Computed band gap, electron affinity and ionisation energy of films that contain tellurium

Using SIESTA 5.4.2 with RPBE, I obtained band gap, electron affinity and ionisation energy for 7 films that contain tellurium. These are listed in the table. For the structures, I used those obtained earlier by relaxation with PBEsol.

| crystal | crystal structure | film | band gap (eV) | electron affinity (eV) | ionisation energy (eV) |
|---|---|---|---|---|---|
| Mg5TeS4(11-20) | R-3m | 3.8 Å | 2.11 | 2.9 | 4.979 |
| ZnCdHgTe3(100) | Imm2 | 6.7 Å | 1.53 | 3.4 | 4.940 |
| LiGaTe2(11-20) | R3m | 8.7 Å | 1.21 | 3.9 | 5.082 |
| CdHgTeSe(11-20) | R3m | 8.9 Å | 1.17 | 4.0 | 5.210 |
| KAg2SbTe4(100) | I-42m | 14.6 Å | 0.52 | 3.3 | 3.851 |
| GeTe(11-20) | R3m | 6.2 Å | 0.50 | 4.0 | 4.468 |
| ReMoTe2S2(110) | Imm2 | 10.0 Å | 0.20 | 4.3 | 4.453 |

On the whole, a larger band gap goes with a smaller electron affinity in this table. This does not hold for LiGaTe2(11-20) and KAg2SbTe4(100). Although LiGaTe2(11-20) has the larger band gap (1.21 eV against 0.52 eV), its electron affinity of 3.9 eV is larger than that of KAg2SbTe4(100), 3.3 eV. I find the largest electron affinity for ReMoTe2S2(110) (4.3 eV) and the smallest for Mg5TeS4(11-20) (2.9 eV).